This page collects calculated formation energy and minimum direct gap for 8 crystals that contain barium. The calculations were carried out in Quantum ESPRESSO at the PBEsol level.

```
crystal	structure	formation energy (eV/atom)	minimum direct gap (eV)
BaZrO3	I4/mcm	-3.39	3.16
BaSrLi2Br6	P4/mmm	-1.95	3.38
BaGeO3	P6_3mc	-2.26	3.60
BaZrHfPbO6	I-4	-3.01	3.43
BaLiP	P-62m	-0.89	0.70
BaMg2AsP	P3m1	-0.95	1.68
BaZrPb2O7	Imma	-1.91	0.56
BaHfSi3O9	P-6c2	-3.16	4.96
```

Crystals with a higher formation energy tend to have a smaller minimum direct gap. This does not hold for every pair. BaGeO3 has a higher formation energy than BaZrO3 (-2.26 eV/atom against -3.39 eV/atom), but a larger minimum direct gap (3.60 eV against 3.16 eV). Of all crystals in the table, BaZrO3 has the lowest formation energy (-3.39 eV/atom) and BaLiP the highest (-0.89 eV/atom).